Each row is one of 15 tungsten-doped crystals. The columns give density of states near the Fermi level and change in volume per atom. Every value was calculated with r2SCAN, using VASP.

| crystal | crystal structure | defect | DOS within 0.4 eV of the Fermi level (states/eV per atom) | change in volume (%) |
|---|---|---|---|---|
| TaAl3 | Cmmm | W-doped, cell of 36 atoms | 0.446 | −0.678 |
| Zr2Hf3N5 | R-3m | W-doped, cell of 30 atoms | 0.291 | −1.049 |
| TaNb3C4 | Pm-3m | W-doped, cell of 32 atoms | 0.342 | −0.504 |
| ZrAl3 | I4/mmm | W-doped, cell of 32 atoms | 0.283 | −2.012 |
| Nb | bcc | W-doped, cell of 32 atoms | 1.346 | −0.428 |
| Ti3Cu | Cu3Au type | W-doped, cell of 32 atoms | 1.327 | −0.399 |
| Au | fcc | W-doped, cell of 27 atoms | 0.461 | −0.215 |
| HfTi2CN2 | P3m1 | W-doped, cell of 24 atoms | 0.359 | −1.379 |
| Nb2Cr2CN | P4mm | W-doped, cell of 24 atoms | 0.412 | −0.766 |
| NbSiC2 | P3m1 | W-doped, cell of 32 atoms | 0.305 | −0.730 |
| NbCo2 | cubic Laves | W-doped, cell of 24 atoms | 1.450 | −0.574 |
| TaNb2CN2 | P3m1 | W-doped, cell of 24 atoms | 0.294 | −0.589 |
| TiH | rock salt | W-doped, cell of 32 atoms | 0.710 | −0.190 |
| V | bcc | W-doped, cell of 32 atoms | 1.550 | 0.597 |
| HfTaNbC3 | I4mm | W-doped, cell of 30 atoms | 0.304 | −0.628 |

At the top of the change in volume per atom range is W-doped V, with 0.597 %. At the bottom is W-doped ZrAl3, with −2.012 %. Sorting by change in volume per atom roughly sorts by density of states near the Fermi level too. The crystals with a larger change in volume per atom mostly show a higher density of states near the Fermi level. Not every pair fits. For W-doped Au, the change in volume per atom is −0.215 %, larger than the −0.574 % of W-doped NbCo2. Its density of states near the Fermi level of 0.461 states/eV per atom is lower than the 1.450 states/eV per atom of W-doped NbCo2. The tendency also breaks for W-doped TaNb2CN2 and W-doped HfTi2CN2. W-doped TaNb2CN2 leads in change in volume per atom with −0.589 % to −1.379 %. Its density of states near the Fermi level of 0.294 states/eV per atom is nonetheless lower than the 0.359 states/eV per atom found for W-doped HfTi2CN2.